## Values of work function, maximum atomic spin moment and density of states near the Fermi level for films that contain iron

Below are 8 films that contain iron. Their work function, maximum atomic spin moment and density of states near the Fermi level come from calculations with PBEsol, run in VASP.

```
crystal        crystal structure                     film  work function (eV)  max. spin moment of an atom (μB)  DOS within 0.2 eV of the Fermi level (states/eV per atom)
FePt(11-20)                 R-3m                    4.0 Å               4.910                               3.0                                                        1.3
FeNi4Pd2(100)               C2/m                    8.5 Å               4.823                               3.0                                                        1.3
Fe2Ni2Ru(110)                  –   8 Å, Ru at the surface               4.801                               2.7                                                        1.1
Ta2Fe7(001)                    –  13 Å, Ta at the surface               4.937                               2.3                                                        1.1
Fe3Ge(0001)             P6_3/mmc                    6.2 Å               4.797                               2.3                                                        0.9
FeSn2(101)                I4/mcm                    8.1 Å               4.225                               2.1                                                        0.8
AlFe(110)                      –   8 Å, Al at the surface               4.634                               2.0                                                        1.0
Nb2CrFe(110)              P4/mmm                    8.6 Å               4.522                               1.2                                                        0.9
```

On the whole, a higher density of states near the Fermi level goes with a larger work function in this table. A few crystals may not follow this. Not every pair fits. Compare FeNi4Pd2(100) (density of states near the Fermi level 1.3 states/eV per atom, work function 4.823 eV) with Ta2Fe7(001) (density of states near the Fermi level 1.1 states/eV per atom, work function 4.937 eV). The density of states near the Fermi level is higher for FeNi4Pd2(100), and yet the work function is smaller.